Survey of crystals of two elements with respect to density and mean nearest-neighbour distance

Calculations with PET-OMat-S in UPET were carried out for 17 crystals of two elements. The table gives the resulting density and mean nearest-neighbour distance. Mean atomic masses are included for reference. They follow from the formula and are not outputs of the calculations.

| crystal | mean atomic mass (u) | density (g/cm³) | mean nearest-neighbour distance (Å) |
|---|---|---|---|
| AgPt4 (C2/m) | 177.64 | 18.5 | 2.7801 |
| Si6Sn5 (C2/c) | 69.28 | 5.1 | 2.6185 |
| FeCo (Imma) | 57.39 | 8.3 | 2.4464 |
| FeSi2 (I4/mcm) | 37.34 | 5.0 | 2.4147 |
| CdCu (Fd-3m) | 87.98 | 8.9 | 2.7761 |
| InCu2 (cubic Laves) | 80.64 | 8.9 | 2.6668 |
| Si13Ge (Cm) | 31.27 | 2.5 | 2.3684 |
| Lu8Te (P-62m) | 169.71 | 9.8 | 3.2321 |
| AuW (CsCl type) | 190.41 | 18.8 | 2.7971 |
| BiSb (P2_1/m) | 165.37 | 7.9 | 2.9971 |
| GdIn (CsCl type) | 136.03 | 8.2 | 3.2938 |
| Ti2O3 (R-3c) | 28.75 | 4.5 | 2.0263 |
| NbAs2 (C2/m) | 80.92 | 7.2 | 2.6463 |
| TiAl3 (P4/mmm) | 32.20 | 3.2 | 2.8114 |
| ReB2 (Pmmn) | 69.28 | 12.5 | 1.9461 |
| LaGe (Pnma) | 105.77 | 6.5 | 2.9363 |
| Ni3Ge (P6_3/mmc) | 62.18 | 9.1 | 2.5112 |

At the two ends of the range in density are Si13Ge, with 2.5 g/cm³, and AuW, with 18.8 g/cm³. Crystals with a higher mean atomic mass tend to have a higher density as well, although the relation is not strict. One departure from the trend concerns BiSb and ReB2. With a mean atomic mass of 165.37 u, BiSb lies above ReB2 at 69.28 u, but its density, 7.9 g/cm³, is lower than that of ReB2, 12.5 g/cm³. The lower density of BiSb compared with ReB2, despite its heavier atoms, follows from its volume per atom of 34.84 Å³, which exceeds the 9.18 Å³ of ReB2. For the 3 crystals that contain silicon, the density averages 4.2 g/cm³. The corresponding figure for the other crystals is 9.4 g/cm³.